Calculated density and volume per atom for crystals of four elements

The density and volume per atom of 12 crystals of four elements were calculated with PBE, using VASP, and are collected in the table. Mean atomic masses were determined from the formulas and are not computed results.

```
crystal      structure  mean atomic mass (u)  density (g/cm³)  volume per atom (Å³)
NaSr2LiH6        Fm-3m                  21.1            2.834                  12.4
Al2In3As2P3         Cm                  64.1            4.234                  25.1
AlIn7As6P2          Pm                  83.9            4.975                  28.0
Ti3Nb3Al2C4       P3m1                  43.7            5.558                  13.1
InTlPb2I6         Amm2                 149.5            5.732                  43.3
MgCdHg2Te4        Pmm2                 131.0            6.031                  36.1
Sr3NbRu2O9        Cmmm                  46.8            6.078                  12.8
LaScCo2Te2       P-4m2                  92.8            7.278                  21.2
Hf2AlAsTe2       P-4m2                 119.0            8.460                  23.4
CoAgSnSb        Pmn2_1                 101.8            8.569                  19.7
HfTaSi2Ge2          C2                  93.5            9.566                  16.2
Ta6AlSiC4        P-6m2                  99.1           12.485                  13.2
```

The smallest volume per atom in the table is that of NaSr2LiH6 (12.4 Å³), and the largest volume per atom is that of InTlPb2I6 (43.3 Å³). A larger volume per atom generally goes with a higher mean atomic mass in this set. Comparing Al2In3As2P3 with Ta6AlSiC4 gives a counterexample. The volume per atom of Al2In3As2P3 (25.1 Å³) exceeds that of Ta6AlSiC4 (13.2 Å³), while the mean atomic mass of Al2In3As2P3 (64.1 u) is lower than that of Ta6AlSiC4 (99.1 u).